The electron affinity, ionisation energy and minimum direct gap reported here for 10 films that contain oxygen are calculated values. They were obtained with GPAW 26.7.0, using PBEsol+D3(BJ). The crystal structures were relaxed beforehand with PBEsol.

<table>
<tr><th>crystal</th><th>crystal structure</th><th>film</th><th>electron affinity (eV)</th><th>ionisation energy (eV)</th><th>minimum direct gap (eV)</th></tr>
<tr><td>Bi2TeO2(101)</td><td>I4/mmm</td><td>3.8 Å</td><td>3.536</td><td>4.5</td><td>1.3</td></tr>
<tr><td>LiAlO2(001)</td><td>P4_12_12</td><td>9.4 Å</td><td>2.504</td><td>6.3</td><td>3.8</td></tr>
<tr><td>LiGaO2(001)</td><td>P4_12_12</td><td>9.6 Å</td><td>3.682</td><td>6.4</td><td>2.7</td></tr>
<tr><td>GaInO3(10-10)</td><td>P6_3/mmc</td><td>5.8 Å</td><td>5.106</td><td>6.4</td><td>1.3</td></tr>
<tr><td>GeTe2O6(010)</td><td>P2_1/c</td><td>13.7 Å</td><td>4.162</td><td>6.5</td><td>2.4</td></tr>
<tr><td>In2O3(0001)</td><td>R-3c</td><td>9.7 Å</td><td>5.151</td><td>6.6</td><td>1.4</td></tr>
<tr><td>AlGaO3(11-20)</td><td>R3c</td><td>4.9 Å</td><td>4.788</td><td>6.9</td><td>2.1</td></tr>
<tr><td>ZnSiO3(100)</td><td>C2/m</td><td>5.9 Å</td><td>4.312</td><td>6.9</td><td>2.7</td></tr>
<tr><td>Cd2As2O7(110)</td><td>C2/m</td><td>16.4 Å</td><td>5.324</td><td>7.1</td><td>2.0</td></tr>
<tr><td>GeO2(100)</td><td>P4_12_12</td><td>10.0 Å</td><td>5.051</td><td>8.3</td><td>3.2</td></tr>
</table>

The electron affinities and ionisation energies in the table are broadly correlated: crystals with a larger electron affinity mostly show a higher ionisation energy. An exception to this trend is GaInO3(10-10): its electron affinity is larger than that of ZnSiO3(100) (5.106 eV vs 4.312 eV), yet its ionisation energy is lower (6.4 eV vs 6.9 eV). A similar electron affinity does not imply a similar ionisation energy, as the comparison of In2O3(0001) (5.151 eV, 6.6 eV) with GeO2(100) (5.051 eV, 8.3 eV) shows. The electron affinity is largest for Cd2As2O7(110) (5.324 eV) and smallest for LiAlO2(001) (2.504 eV).